# Comparing formation energy, density of states near the Fermi level and volume per atom in crystals that contain bismuth

We calculated the formation energy, density of states near the Fermi level and volume per atom of 8 crystals that contain bismuth with PBEsol, using VASP 6.6.1. The results are shown in the table below. The column with the mean atomic mass is different from the others, because it depends only on the formula and not on any calculation.

```
crystal,formation energy (eV/atom),mean atomic mass (u),DOS within 0.2 eV of the Fermi level (states/eV per atom),volume per atom (Å³)
La2TiBiO6 (P4/mmm),-2.4134,63.1,0.5,14.55
Ni2AuBi (Heusler),0.0941,130.8,0.5,15.42
BaBiO3 (cubic perovskite),-1.8893,78.9,0.2,16.62
NiCu2Ag3Bi2 (R3m),0.2031,115.9,0.3,17.39
LiPd4Bi2P (P4/mmm),-0.2509,110.2,0.6,23.15
Zn4Bi3Sb (P-6m2),0.1111,126.3,0.4,23.37
MgHgBi (half-Heusler),-0.0390,144.6,0.6,27.78
Bi3Sb2Te5 (R-3m),-0.0523,150.8,0.6,31.06
```

There is a tendency in the table: where the volume per atom is larger, the mean atomic mass is usually higher as well. It is a tendency, not a strict law, so some crystals may not follow it. One exception is given by LiPd4Bi2P and Ni2AuBi, with values of volume per atom of 23.15 Å³ and 15.42 Å³ and values of mean atomic mass of 110.2 u and 130.8 u. Here the crystal with the larger volume per atom, LiPd4Bi2P, has the lower mean atomic mass. Among these crystals, the volume per atom is largest for Bi3Sb2Te5, where it reaches 31.06 Å³. It is smallest for La2TiBiO6, at 14.55 Å³.